We calculated the maximum zone-centre phonon frequency without LO shift, mean nearest-neighbour distance, elastic constant C13 and bulk modulus for 15 crystals of space group R3m using SevenNet-0 in SevenNet 0.13.0, and the results are gathered in the table.

| crystal | max. phonon at Γ, no LO shift (cm⁻¹) | mean nearest-neighbour distance (Å) | C13 (GPa) | bulk modulus (GPa) |
|---|---|---|---|---|
| LiScTe2 | 279.85 | 2.7463 | 14.08 | 20 |
| Na2Li2SeS | 274.77 | 2.7156 | 23.62 | 28 |
| AlAuSe2 | 334.42 | 2.4843 | 15.25 | 32 |
| Cd5Te4Se | 161.70 | 2.8141 | 26.13 | 35 |
| In2SbP | 278.97 | 2.6530 | 29.05 | 38 |
| BaPbSeS | 189.36 | 3.1313 | 31.63 | 40 |
| Mg4CdS5 | 350.02 | 2.4753 | 34.09 | 53 |
| ZnGeAsP | 301.75 | 2.4097 | 47.60 | 58 |
| Al2GaIn2P5 | 407.59 | 2.4184 | 47.04 | 71 |
| Fe2Co2Ni | 309.21 | 2.4856 | 47.96 | 104 |
| Sc2Al2GeC2 | 661.51 | 2.1980 | 70.28 | 105 |
| NaTi4BiO8 | 521.23 | 2.0259 | 89.77 | 122 |
| GeSn2N4 | 705.16 | 2.0361 | 93.88 | 160 |
| Ti4CrFe2Pt | 247.04 | 2.5592 | 173.78 | 194 |
| Ti2TaCo8W | 379.11 | 2.4704 | 163.52 | 212 |

Looking down the table, you will see that a smaller mean nearest-neighbour distance mostly comes with a higher maximum zone-centre phonon frequency without LO shift, although not in every case. LiScTe2 runs against this trend. Its maximum zone-centre phonon frequency without LO shift is higher than that of Ti4CrFe2Pt (279.85 cm⁻¹ against 247.04 cm⁻¹), yet its mean nearest-neighbour distance is larger (2.7463 Å against 2.5592 Å). The highest maximum zone-centre phonon frequency without LO shift in the table belongs to GeSn2N4, at 705.16 cm⁻¹. At the other end, Cd5Te4Se has the lowest maximum zone-centre phonon frequency without LO shift, at 161.70 cm⁻¹. If you separate out the 3 crystals that contain germanium, their mean maximum zone-centre phonon frequency without LO shift comes to 556.14 cm⁻¹. The remaining crystals have a mean of 311.11 cm⁻¹.